The table below contains 10 crystals of space group Pnma, together with their net spin moments per atom as calculated in CP2K with PBE. The geometries used here come from a relaxation carried out beforehand with PBEsol. The mean atomic mass is given by the formula of each crystal and does not come from the calculations.

| crystal | net moment per atom (μB) | mean atomic mass (u) |
|---|---|---|
| FeB | 0.60 | 33 |
| VInO3 | 0.40 | 43 |
| MnRhSi | 1.16 | 62 |
| FeP | 0.00 | 43 |
| FeAs | 0.00 | 65 |
| NaMnPO4 | 0.71 | 25 |
| HfMnSi | 0.51 | 87 |
| BaFe2Se3 | 1.04 | 81 |
| CoSi | 0.14 | 44 |
| MnB | 0.94 | 33 |

The net spin moment per atom and the mean atomic mass show no clear relation in this table.